## A table of computed minimum direct gap, mean nearest-neighbour distance and ionisation energy for films with (001) faces

We report the minimum direct gap, mean nearest-neighbour distance and ionisation energy of 8 films with (001) faces. All values were computed with LDA in CP2K 2026.2.

```
crystal,crystal structure,film,minimum direct gap (eV),mean nearest-neighbour distance (Å),ionisation energy (eV)
MgF2(001),rutile,4.6 Å,5.540,1.89,7.623
BiPO4(001),Cmcm,10.8 Å,3.639,1.67,7.513
KClO4(001),–,"7 Å, O at the surface",5.432,1.67,7.505
TiO2(001),C2/m,12.5 Å,2.820,1.84,7.246
SnO2(001),Fd-3m,9.0 Å,1.136,2.05,6.730
Ge2PbSe3(001),–,"9 Å, Ge at the surface",0.583,2.76,5.371
PbSe(001),–,"9 Å, Pb at the surface",0.728,2.90,4.770
ScInN2(001),I4_1/amd,9.1 Å,0.849,2.19,4.118
```

Crystals with a larger mean nearest-neighbour distance tend to have a smaller minimum direct gap. The trend is not strict. The trend does not hold for MgF2(001) and BiPO4(001). MgF2(001) has a mean nearest-neighbour distance of 1.89 Å, which is larger than the 1.67 Å of BiPO4(001). Its minimum direct gap of 5.540 eV is still larger than the 3.639 eV of BiPO4(001).